This table covers 11 point defects in crystals that contain boron. Their maximum shift of a host atom, defect formation energy, outward shift of the neighbours and density of states near the Fermi level were obtained from calculations with r2SCAN in the unnamed code.

```
crystal,crystal structure,defect,max. shift of a host atom (Å),defect formation energy (eV),mean outward shift of neighbours (Å),DOS within 0.4 eV of the Fermi level (states/eV per atom)
Lu2AlGaB8,Amm2,"Ga-on-B antisite (site 2 of 5), cell of 24 atoms",0.26,3.947,0.2,0.131
MoB4,Immm,"Mo vacancy, cell of 39 atoms",0.06,4.162,-0.1,0.166
CaB3C3,R3m,"B vacancy, cell of 27 atoms",0.84,1.279,0.0,0.177
Al2RuB6,R-3m,"B-on-Al antisite, cell of 36 atoms",0.58,0.218,0.0,0.198
MoB2,P6_3/mmc,"Mo vacancy, cell of 47 atoms",0.08,1.859,0.0,0.268
ZrNb3B8,P6/mmm,"Zr-on-Nb antisite, cell of 24 atoms",0.02,-0.904,0.0,0.269
LaIr3B2,P6/mmm,"La vacancy, cell of 35 atoms",0.39,3.027,0.0,0.358
Nb6BC3,Amm2,"B-on-C antisite (next to 1 C and 8 Nb), cell of 30 atoms",0.35,-1.115,0.0,0.366
Re7B3,P6_3mc,"Re vacancy (site 1 of 3), cell of 39 atoms",0.14,1.465,-0.1,0.471
TiB,Pnma,"Ti vacancy, cell of 31 atoms",0.09,5.226,0.0,0.540
ThRu3B2,P6/mmm,"Ru-on-B antisite, cell of 36 atoms",0.50,4.104,0.2,0.584
```

The defect formation energy is highest for the Ti vacancy in TiB, with 5.226 eV, and lowest for the B-on-C antisite in Nb6BC3, with -1.115 eV. Across the table, the defect formation energy and the maximum shift of a host atom vary without a recognizable connection. Although their defect formation energy is almost equal (4.162 eV for the Mo vacancy in MoB4, 4.104 eV for the Ru-on-B antisite in ThRu3B2), the two crystals differ markedly in maximum shift of a host atom, with 0.06 Å and 0.50 Å.